The following table collects the calculated effective hole mass and band gap of 8 crystals of four elements. The calculations were carried out in VASP 6.6.1 at the vdW-DF-cx level. The structures used here are those obtained earlier by relaxation with PBEsol.

```json
[
  {"crystal": "Ba2SiGeO6", "structure": "P2_1", "hole mass (mₑ)": 5.322, "band gap (eV)": 4.1},
  {"crystal": "ZrHf2SiO8", "structure": "I-4m2", "hole mass (mₑ)": 2.906, "band gap (eV)": 4.3},
  {"crystal": "Na2CdSnS4", "structure": "I-42m", "hole mass (mₑ)": 0.817, "band gap (eV)": 2.0},
  {"crystal": "Si8GeSnC10", "structure": "Pm", "hole mass (mₑ)": 0.623, "band gap (eV)": 1.0},
  {"crystal": "HfTiPb2O6", "structure": "P4/mmm", "hole mass (mₑ)": 0.441, "band gap (eV)": 2.3},
  {"crystal": "CsGeI2F", "structure": "Pm", "hole mass (mₑ)": 0.238, "band gap (eV)": 0.9},
  {"crystal": "CsGeI2Cl", "structure": "Pmm2", "hole mass (mₑ)": 0.099, "band gap (eV)": 0.7},
  {"crystal": "CsGeI2Br", "structure": "Pmm2", "hole mass (mₑ)": 0.075, "band gap (eV)": 0.6}
]
```

The largest effective hole mass in the table belongs to Ba2SiGeO6, with 5.322 mₑ, and the smallest to CsGeI2Br, with 0.075 mₑ. A larger band gap goes, as a rule, with a larger effective hole mass. An exception is ZrHf2SiO8 compared with Ba2SiGeO6. Although ZrHf2SiO8 has the larger band gap, 4.3 eV against 4.1 eV, its effective hole mass of 2.906 mₑ is smaller than the 5.322 mₑ of Ba2SiGeO6.